### Crystals of three elements: calculated minimum direct gap, density and volume per atom

Calculated values of the minimum direct gap, density and volume per atom are presented for 9 crystals of three elements. The calculations were carried out with ABINIT 10.8.3 at the LDA level. The mean atomic mass listed in the table is obtained from the composition alone and not from the calculations.

| crystal | structure | mean atomic mass (u) | minimum direct gap (eV) | density (g/cm³) | volume per atom (Å³) |
|---|---|---|---|---|---|
| CaSiO3 | cubic perovskite | 23 | 5.55 | 4.39 | 8.79 |
| AlBN2 | P-6m2 | 16 | 2.41 | 2.30 | 11.87 |
| GaBN2 | P-6m2 | 27 | 1.88 | 3.69 | 12.22 |
| TaGaPt | half-Heusler | 149 | 0.95 | 14.11 | 17.49 |
| NaLi2Sb | Heusler | 40 | 1.94 | 3.58 | 18.38 |
| ZrHfS4 | P-3m1 | 66 | 1.31 | 5.27 | 20.88 |
| ZrSiO4 | F-43m | 31 | 4.84 | 2.22 | 22.80 |
| MgCdSe2 | R3m | 74 | 1.21 | 4.66 | 26.23 |
| CsBr2F | P4/mmm | 78 | 1.71 | 4.33 | 29.91 |

On the whole, the data show a positive tendency, with a higher mean atomic mass mostly found alongside a larger volume per atom. Comparing ZrSiO4 with TaGaPt illustrates a departure from the trend. With a volume per atom of 22.80 Å³ against 17.49 Å³, ZrSiO4 might be expected to follow the pattern, yet its mean atomic mass of 31 u is lower than the 149 u found for TaGaPt.